This table gives the density and mean nearest-neighbour distance of 11 crystals of space group P4/mmm. The values come from PBEsol calculations run in the unnamed code. The mean atomic mass was taken from the formula, not from the calculations.

| crystal | density (g/cm³) | mean atomic mass (u) | mean nearest-neighbour distance (Å) |
|---|---|---|---|
| La3Ti2AlO9 | 6.551 | 45.6 | 2.070 |
| Ti2TaNbC4 | 8.270 | 52.2 | 2.175 |
| PdRu | 12.390 | 103.7 | 2.671 |
| La2TiBiO6 | 7.199 | 63.1 | 2.158 |
| ZrGeO4 | 6.250 | 38.0 | 2.122 |
| TiNbAl5Mo | 4.947 | 46.5 | 2.756 |
| Al3NiRh2 | 7.532 | 57.6 | 2.533 |
| HfInN2 | 10.861 | 80.3 | 2.289 |
| ZrNbO4 | 6.570 | 41.4 | 2.157 |
| Sr2TiRuO6 | 5.921 | 42.0 | 2.093 |
| VAu3 | 16.529 | 160.5 | 2.764 |

The mean atomic mass and the mean nearest-neighbour distance tend to rise together. Where the mean atomic mass is higher, the mean nearest-neighbour distance is mostly larger too. La2TiBiO6 and TiNbAl5Mo form an exception. The mean atomic mass of La2TiBiO6 is 63.1 u, against 46.5 u for TiNbAl5Mo. The mean nearest-neighbour distance of La2TiBiO6 is 2.158 Å, which is smaller than the 2.756 Å of TiNbAl5Mo.